Here are 9 crystals of three elements. For each one the table gives the mean nearest-neighbour distance and maximum zone-centre phonon frequency without LO shift. These are calculated values, from MACE-MPA-0 runs in MACE 0.3.16.

<table>
<tr><th>crystal</th><th>mean nearest-neighbour distance (Å)</th><th>max. phonon at Γ, no LO shift (cm⁻¹)</th></tr>
<tr><td>LaBO3 (P2_1/m)</td><td>1.59</td><td>1229.7</td></tr>
<tr><td>FeCoB2 (Amm2)</td><td>1.97</td><td>716.6</td></tr>
<tr><td>Au2PbO4 (I4_1/a)</td><td>2.12</td><td>567.3</td></tr>
<tr><td>LuScO3 (P3m1)</td><td>2.16</td><td>519.1</td></tr>
<tr><td>Zn3SnO4 (Cm)</td><td>2.03</td><td>485.5</td></tr>
<tr><td>AlSbP2 (P-4m2)</td><td>2.46</td><td>342.1</td></tr>
<tr><td>Al2PtIr (Heusler)</td><td>2.64</td><td>282.7</td></tr>
<tr><td>ScAuSn (P6_3/mmc)</td><td>2.87</td><td>197.4</td></tr>
<tr><td>CrAuSe2 (P-3m1)</td><td>2.68</td><td>180.5</td></tr>
</table>

The largest mean nearest-neighbour distance belongs to ScAuSn, with 2.87 Å. The smallest mean nearest-neighbour distance belongs to LaBO3, with 1.59 Å. Compare the mean nearest-neighbour distance with the maximum zone-centre phonon frequency without LO shift. In most cases the crystal whose mean nearest-neighbour distance is larger has the lower maximum zone-centre phonon frequency without LO shift. Au2PbO4 is an exception. Its mean nearest-neighbour distance is larger than that of Zn3SnO4 (2.12 Å against 2.03 Å). Yet its maximum zone-centre phonon frequency without LO shift is higher: 567.3 cm⁻¹ against 485.5 cm⁻¹.